# Calculated formation energy, mean nearest-neighbour distance and minimum optical phonon frequency for crystals of space group C2

Using UPET 0.3.1 with PET-MAD-S 1.6, the formation energy, mean nearest-neighbour distance and minimum optical phonon frequency were calculated for 11 crystals of space group C2. The table shows the results.

<table>
<tr><th>crystal</th><th>formation energy (eV/atom)</th><th>mean nearest-neighbour distance (Å)</th><th>min. optical phonon at Γ (cm⁻¹)</th></tr>
<tr><td>TiNbSi3Ge</td><td>−0.484</td><td>2.563</td><td>151.9</td></tr>
<tr><td>Al4N3F3</td><td>−2.187</td><td>1.858</td><td>146.8</td></tr>
<tr><td>In2B3N5</td><td>−0.498</td><td>1.609</td><td>101.6</td></tr>
<tr><td>Si2Ge3PbN8</td><td>−0.225</td><td>1.782</td><td>98.5</td></tr>
<tr><td>Si5Ge7</td><td>0.004</td><td>2.388</td><td>89.4</td></tr>
<tr><td>Zn2Sn2AsP3</td><td>−0.276</td><td>2.426</td><td>81.8</td></tr>
<tr><td>Cd2Sn2AsP3</td><td>−0.185</td><td>2.551</td><td>56.4</td></tr>
<tr><td>Mg10TlPb</td><td>−0.027</td><td>3.176</td><td>44.6</td></tr>
<tr><td>AlInHgTe2S2</td><td>−0.628</td><td>2.456</td><td>36.5</td></tr>
<tr><td>Sc4ZnCdSe8</td><td>−1.390</td><td>2.535</td><td>31.0</td></tr>
<tr><td>ScIn3Bi2N6</td><td>0.003</td><td>2.310</td><td>−111.8</td></tr>
</table>

Looking at the formation energy column, the highest value belongs to Si5Ge7 (0.004 eV/atom) and the lowest to Al4N3F3 (−2.187 eV/atom). The formation energy and the minimum optical phonon frequency show no clear relation in this table. Should the phonon table contain a negative frequency, read it as an imaginary frequency. The structure is then not stable in the form that was computed.